## Table of mean nearest-neighbour distances for crystals that contain platinum

We have now calculated the mean nearest-neighbour distances for 9 crystals that contain platinum, using PBE+D3(BJ) in GPAW 26.7.0, and the results are collected in the table. The mean atomic mass needs no calculation, since the formula fixes it.

```
crystal     structure  mean atomic mass (u)  mean nearest-neighbour distance (Å)
ZrPtP2F2           Pm                    64                                 2.15
Ti2Pt2Se7S       P3m1                    89                                 2.52
HfPtSe2S2        C2/m                    99                                 2.49
Pt2Se3S            Cm                   110                                 2.47
Pt3Se5S            R3                   112                                 2.48
HfPtSe4          C2/m                   115                                 2.58
TaPtSe4          C2/c                   115                                 2.51
PtAsBr           P3m1                   117                                 2.56
Pt3Te2Se4        P3m1                   128                                 2.58
```

Where the mean atomic mass is higher, the mean nearest-neighbour distance is usually larger too. Compare Pt3Se5S with Ti2Pt2Se7S. The mean atomic mass is higher for Pt3Se5S (112 u against 89 u), but the mean nearest-neighbour distance of Pt3Se5S is smaller (2.48 Å against 2.52 Å). Keep in mind that these results say nothing about whether every crystal here can actually be made. Some exist only on paper.